Calculated density, band gap and lattice parameter a of crystals of space group P-43m that contain bromine

Below we give the density, band gap and lattice parameter a for 7 crystals of space group P-43m that contain bromine, as calculated with r2SCAN+rVV10 in VASP 6.6.1. The mean atomic mass does not come from the calculations but follows directly from the formula.

| crystal | mean atomic mass (u) | density (g/cm³) | band gap (eV) | a (Å) |
|---|---|---|---|---|
| PbBr4 | 105 | 4.960 | 0.6 | 5.608 |
| Au4BrN | 147 | 10.879 | 1.2 | 5.125 |
| SnBr4 | 88 | 4.106 | 2.2 | 5.617 |
| GeBr4 | 78 | 3.765 | 2.6 | 5.572 |
| SiBr4 | 70 | 3.357 | 3.9 | 5.561 |
| HfBr4 | 100 | 4.569 | 4.3 | 5.657 |
| H4BrN | 16 | 2.582 | 4.8 | 3.979 |

Of all entries, H4BrN shows the largest band gap, at 4.8 eV, while PbBr4 shows the smallest band gap, at 0.6 eV. The mean atomic mass and the band gap run in opposite directions: where the mean atomic mass is higher, the band gap is usually smaller. HfBr4 and GeBr4 illustrate a departure: the mean atomic mass is 100 u for HfBr4 and 78 u for GeBr4, but the band gap of HfBr4 (4.3 eV) is larger than that of GeBr4 (2.6 eV).